A table of net spin moment per atom, mean nearest-neighbour distance and band gap for single layers

Using GPAW at the PBEsol level, the net spin moment per atom, mean nearest-neighbour distance and band gap were worked out for 6 single layers, as the table shows.

```
crystal     net moment per atom (μB)  mean nearest-neighbour distance (Å)  band gap (eV)
V2TeSe3                         0.33                                2.503           0.00
FeNiI2Br2                       1.00                                2.597           0.00
CoPS3                           0.04                                2.154           0.00
FeCuO4                          0.43                                1.841           0.00
Zn3FeBr8                        0.33                                2.593           0.00
Na2ReI3Br3                      0.33                                2.677           0.90
```

Broadly, the crystals with the larger band gaps were also those with the larger mean nearest-neighbour distances. Among these crystals, Na2ReI3Br3 had the largest mean nearest-neighbour distance, at 2.677 Å, and FeCuO4 the smallest, at 1.841 Å.